Computed formation energy and net spin moment per atom for crystals of space group P-43m

I computed the formation energy and net spin moment per atom for 9 crystals of space group P-43m with PBEsol, using VASP, and collect the results in the following table. I obtained the mean atomic mass from the formula of each crystal, not from the calculations.

| crystal | formation energy (eV/atom) | mean atomic mass (u) | net moment per atom (μB) |
|---|---|---|---|
| MgMn3Te4 | −0.106 | 87 | 1.88 |
| Co4Mo4SiGe3 | −0.132 | 72 | 0.24 |
| FeCu3Se4 | −0.198 | 70 | 0.38 |
| Eu4ClF7 | −3.546 | 65 | 2.33 |
| Rb4MoS4 | −0.857 | 63 | 0.22 |
| Rb4CrS4 | −0.936 | 58 | 0.22 |
| MnTlF4 | −1.957 | 56 | 0.00 |
| MnHgF4 | −1.663 | 55 | 0.00 |
| TiInF4 | −2.516 | 40 | 0.17 |

In most cases, the crystal with the larger net spin moment per atom also has the higher mean atomic mass. One counterexample is Eu4ClF7 compared with Co4Mo4SiGe3. Its net spin moment per atom is larger (2.33 μB versus 0.24 μB), while its mean atomic mass is lower (65 u versus 72 u).